Table of band gap, effective electron mass and effective hole mass for crystals that contain zinc

This table gives band gap, effective electron mass and effective hole mass for 11 crystals that contain zinc. They were computed in GPAW at the PW91 level. The crystal structures were relaxed beforehand with r2SCAN.

\begin{tabular}{lrrrr}
\hline
crystal & structure & band gap (eV) & electron mass (mₑ) & hole mass (mₑ) \\
\hline
Zn2SeS & P3m1 & 1.4 & 0.135 & 0.33 \\
MgZnCd4S6 & P3m1 & 1.4 & 0.160 & 0.46 \\
MgZnSi2As4 & I-4 & 1.1 & 0.096 & 0.18 \\
Zn4TeSeS2 & Cm & 0.9 & 0.130 & 0.31 \\
Mg3ZnCd4Te5Se3 & Pm & 0.9 & 0.105 & 0.29 \\
ZnSiN2 & P3m1 & 0.8 & 0.237 & 0.65 \\
Mg2Zn2Cd4Te5Se3 & Pm & 0.7 & 0.088 & 0.24 \\
MgZn3Cd4Te5Se3 & Pm & 0.7 & 0.079 & 0.20 \\
Zn4Cd4Te5Se3 & Pm & 0.6 & 0.066 & 0.18 \\
Zn2TeSe & P3m1 & 0.5 & 0.085 & 0.22 \\
Zn2Cd2HgTe5 & Cm & 0.4 & 0.044 & 0.12 \\
\hline
\end{tabular}

Across the table, the effective electron mass tends to be larger in crystals whose effective hole mass is larger. Compare Zn2TeSe and MgZnSi2As4: the effective hole mass is 0.22 mₑ for Zn2TeSe and 0.18 mₑ for MgZnSi2As4, while the effective electron mass is 0.085 mₑ and 0.096 mₑ. So the crystal with the larger effective hole mass here has the smaller effective electron mass. Splitting the table gives a mean effective hole mass of 0.22 mₑ for the 7 crystals that contain tellurium and 0.41 mₑ for all others. ZnSiN2 has the largest effective hole mass, 0.65 mₑ, while Zn2Cd2HgTe5 has the smallest, 0.12 mₑ.

The band gaps given here come from PW91, which usually yields values below measured gaps.